The formation energy and volume per atom of 12 crystals that contain barium were calculated with SevenNet-l3i5 in SevenNet and are gathered in the table that follows. The mean atomic mass needs no calculation of this kind, since it is fixed by the formula of each crystal.

\begin{tabular}{lrrrr}
\hline
crystal & structure & formation energy (eV/atom) & volume per atom (Å³) & mean atomic mass (u) \\
\hline
Ba2VBiN4 & P4mm & -0.4731 & 18.25 & 74 \\
BaSrTi2Se6 & P4/mmm & -1.3870 & 25.95 & 79 \\
BaCuSnO4 & I4mm & -1.3969 & 14.06 & 55 \\
BaZnO2 & R-3m & -1.9421 & 23.21 & 59 \\
BaMgSeO & Pm & -1.9877 & 24.16 & 64 \\
Ba2ZnReO6 & Fm-3m & -2.1286 & 13.85 & 62 \\
BaCaNb2O6 & Amm2 & -2.7149 & 13.90 & 46 \\
BaSrTiO4 & I4mm & -2.9963 & 14.94 & 48 \\
BaSrTi2O6 & Fm-3m & -3.1059 & 12.71 & 42 \\
Ba2SrTi3O9 & Amm2 & -3.1071 & 13.14 & 43 \\
Ba2SrTi3O9 & Pmm2 & -3.1073 & 13.09 & 43 \\
Ba3HfTi2O9 & Amm2 & -3.1753 & 13.85 & 55 \\
\hline
\end{tabular}

No crystal here exceeds BaSrTi2Se6 in volume per atom, and none falls below BaSrTi2O6, whose value of 12.71 Å³ compares with 25.95 Å³ for BaSrTi2Se6. Crystals with a higher mean atomic mass tend to have a larger volume per atom as well, though the trend is not strict. Not every pair follows it, however. For Ba2ZnReO6 the mean atomic mass is 62 u and for BaSrTiO4 it is 48 u, so Ba2ZnReO6 has the higher mean atomic mass, but its volume per atom of 13.85 Å³ is smaller than the 14.94 Å³ found for BaSrTiO4.